Using LDA (VWN) as implemented in FLEUR MaX-R8.1, the densities of states near the Fermi level were calculated for 6 crystals of space group Pm-3. The results are shown below. A relaxation with r2SCAN preceded these calculations and provided the crystal structures. Unlike the other columns, the mean atomic mass comes straight from the formula and not from the calculations.

| crystal | mean atomic mass (u) | DOS within 0.2 eV of the Fermi level (states/eV per atom) |
|---|---|---|
| Nb6AlIn | 87.4 | 1.426 |
| Nb6AlPb | 99.0 | 1.429 |
| Nb6AlGa | 81.8 | 1.442 |
| V6SnPb | 78.9 | 1.643 |
| Nb6AlSn | 87.9 | 1.440 |
| V6AlSn | 56.4 | 1.739 |

- On the whole, the mean atomic mass decreases as the density of states near the Fermi level increases.
- Check Nb6AlPb and Nb6AlIn for yourself. Nb6AlPb has the higher density of states near the Fermi level (1.429 states/eV per atom, against 1.426 states/eV per atom for Nb6AlIn), yet its mean atomic mass (99.0 u) is higher than that of Nb6AlIn (87.4 u).
- Of the crystals in the table, V6AlSn has the highest density of states near the Fermi level, 1.739 states/eV per atom, and Nb6AlIn the lowest, 1.426 states/eV per atom.
- If we separate the 3 crystals that contain tin from the rest, the mean density of states near the Fermi level is 1.607 states/eV per atom for the first group and 1.432 states/eV per atom for the second.